Below, change in volume per atom, distance to the site's neighbours and maximum atomic spin moment for 10 copper-doped crystals that contain oxygen. All of it was calculated in VASP 6.6.1 at the PBEsol level.

```
crystal     crystal structure                                                                 defect  change in volume (%)  mean distance to neighbours (Å)  max. spin moment of an atom (μB)
MgZn5O6                  P3m1                                             Cu-doped, cell of 36 atoms                 -0.17                            1.979                             0.556
Mg3Zn5O8                   Pm                                             Cu-doped, cell of 32 atoms                 -0.10                            1.986                             0.574
ZnCdO2                   P3m1  Cu-doped, −0.75% biaxial strain in the (0001) plane, cell of 36 atoms                 -0.24                            1.994                             0.575
Mg2ZnO3                 P-6m2                                             Cu-doped, cell of 48 atoms                 -0.02                            2.056                             0.598
MgTiO3                    R-3                                             Cu-doped, cell of 40 atoms                 -0.21                            2.088                             0.598
MgZnSiO4                 Imma                                             Cu-doped, cell of 28 atoms                 -0.19                            2.090                             0.594
Mg2SiSnO6                  R3                                             Cu-doped, cell of 40 atoms                  0.00                            2.122                             0.617
ZnAl2O4                  Cmcm                                             Cu-doped, cell of 42 atoms                  0.08                            2.164                             0.589
ZnCdSiGeO6                 R3                                             Cu-doped, cell of 40 atoms                 -1.82                            2.208                             0.606
Cd2SnO4                  Pbam                                             Cu-doped, cell of 28 atoms                 -1.15                            2.232                             0.518
```

- The change in volume per atom spans from Cu-doped ZnCdSiGeO6, at -1.82 %, to Cu-doped ZnAl2O4, at 0.08 %.
- Knowing the distance to the site's neighbours here tells you little about the change in volume per atom.
- Averaged over the 3 crystals that contain cadmium, the change in volume per atom is -1.07 %, against -0.09 % for the rest.